For 10 crystals of three elements, the degree of spin polarisation near the Fermi level and net spin moment per atom were calculated with SCAN, using VASP 6.6.1, and the results are collected in the following table. Prior to these calculations, each crystal structure was relaxed with PBEsol.

| crystal | degree of spin polarisation (%) | net moment per atom (μB) |
|---|---|---|
| Co2SiGe (Pmn2_1) | 2.27 | 0.260 |
| CoAgMo6 (Pm-3) | 14.55 | 0.287 |
| Al2CoPt (P4/mmm) | 18.45 | 0.220 |
| FeNiB (Fmmm) | 41.31 | 0.813 |
| FeCoB2 (P2_1/m) | 56.42 | 0.284 |
| FeCo6Pt (P4/mmm) | 60.24 | 1.772 |
| Fe5Co2Ni3 (P2/m) | 62.38 | 1.901 |
| CaFeO2 (P4/mmm) | 65.72 | 0.862 |
| InCo4Bi (P-6m2) | 77.78 | 0.848 |
| MnCo2Ge (Heusler) | 85.27 | 1.253 |

The degree of spin polarisation near the Fermi level ranges from 2.27 % for Co2SiGe to 85.27 % for MnCo2Ge. On the whole, a higher degree of spin polarisation near the Fermi level is accompanied by a larger net spin moment per atom, though some exceptions occur. The trend does not hold for InCo4Bi and FeCo6Pt: although InCo4Bi has the higher degree of spin polarisation near the Fermi level of the two (77.78 % against 60.24 %), its net spin moment per atom of 0.848 μB is smaller than the 1.772 μB of FeCo6Pt.